### Table of distance to the site's neighbours, maximum gap near the Fermi level and change in volume per atom for point defects in crystals that contain selenium

Calculations with r2SCAN in VASP 6.6.1 gave the distance to the site's neighbours, maximum gap near the Fermi level and change in volume per atom of 21 point defects in crystals that contain selenium shown in the table.

| crystal | crystal structure | defect | mean distance to neighbours (Å) | max. gap near the Fermi level (eV) | change in volume (%) |
|---|---|---|---|---|---|
| Sn4Pb2Se3S3 | Pm | 12.5% Sb | 2.93 | 0.61 | −3.2 |
| Ge2Se3S | C2 | 16.7% As | 2.44 | 0.60 | −2.4 |
| Cd6Se5S | R3 | 16.7% Ag | 2.60 | 0.97 | −1.6 |
| Mg2Cd4TeSe5 | P3m1 | Be-doped, cell of 48 atoms | 2.41 | 0.77 | −1.5 |
| Mg2TeSe | Pmn2_1 | As-doped, cell of 32 atoms | 2.63 | 1.88 | −1.4 |
| CrAgSe2 | R3m | Cu-doped, cell of 28 atoms | 2.55 | 0.42 | −1.3 |
| Pb8SeS7 | P2/m | 12.5% Sb | 2.86 | 0.55 | −0.9 |
| Tl3AsSe3 | R3m | P-doped, cell of 28 atoms | 2.26 | 0.59 | −0.9 |
| CdSe | zinc blende | Au-doped, cell of 32 atoms | 2.59 | 0.69 | −0.8 |
| BeCdHgSe3 | P3m1 | Ga-doped, cell of 24 atoms | 2.47 | 0.76 | −0.6 |
| Bi2SeO2 | I4/mmm | Gd-doped, cell of 25 atoms | 2.33 | 1.22 | −0.3 |
| PbSe | rock salt | Bi-doped, cell of 32 atoms | 3.02 | 0.52 | −0.3 |
| Cd3SeS2 | P3m1 | 16.7% As | 2.59 | 0.83 | −0.1 |
| BaTiSe3 | P3m1 | 11.1% As | 3.05 | 0.62 | −0.1 |
| InTlSe2 | I4/mcm | Sn-doped, cell of 32 atoms | 2.72 | 0.67 | 0.3 |
| Zn3CdTe2Se2 | Cmm2 | Sb-doped, cell of 32 atoms | 2.91 | 1.33 | 0.7 |
| Zn6SeS5 | P3m1 | 20% As | 2.46 | 0.83 | 1.9 |
| Zn2TeSe | R3m | Sb-doped, cell of 28 atoms | 2.93 | 0.89 | 2.7 |
| MgPbSeS | P-6m2 | 25% Al, +1.6% biaxial strain in the (0001) plane | 2.73 | 0.60 | 2.8 |
| LaCuSeO | P4/nmm | 25% Sr | 2.46 | 2.09 | 3.0 |
| GaInCuAgSe4 | I-4 | Pb-doped, cell of 32 atoms | 2.91 | 0.44 | 5.2 |

No clear dependence of distance to the site's neighbours on maximum gap near the Fermi level is apparent in these data. Maximum gap near the Fermi level ranges from 0.42 eV for Cu-doped CrAgSe2 to 2.09 eV for LaCuSeO with 25% Sr. Maximum gap near the Fermi level is almost equal for P-doped Tl3AsSe3 (0.59 eV) and MgPbSeS with 25% Al (0.60 eV), whereas distance to the site's neighbours is 2.26 Å and 2.73 Å respectively. For the 4 entries that contain tellurium, the mean maximum gap near the Fermi level is 1.22 eV. It is 0.77 eV for all other entries.